This brief covers 9 films with (110) faces. Their work function and density of states near the Fermi level, as listed in the table, were calculated with PBE in VASP.

```
crystal       crystal structure                    film  work function (eV)  DOS within 0.2 eV of the Fermi level (states/eV per atom)
NbN(110)            zinc blende                   6.7 Å               4.165                                                      0.222
Al2AgPd(110)            Heusler                   8.9 Å               4.491                                                      0.301
Ga3Sb2N(110)                  –  13 Å, N at the surface               4.747                                                      0.371
Al2NiCu(110)             P4/mmm                   8.2 Å               4.623                                                      0.424
TiNbCN(110)              P4/mmm                   4.4 Å               3.051                                                      0.428
NbAlRu2(110)             P4/mmm                  11.0 Å               4.572                                                      0.450
LaB6(110)                 Pm-3m                   5.9 Å               4.830                                                      0.482
TiMo4(110)                 I4/m                  15.0 Å               3.877                                                      0.788
AlFe3(110)                Fm-3m                   6.1 Å               4.673                                                      0.999
```

The density of states near the Fermi level and the work function of these crystals do not appear to be related in any systematic way. The work function ranges from 3.051 eV for TiNbCN(110) to 4.830 eV for LaB6(110).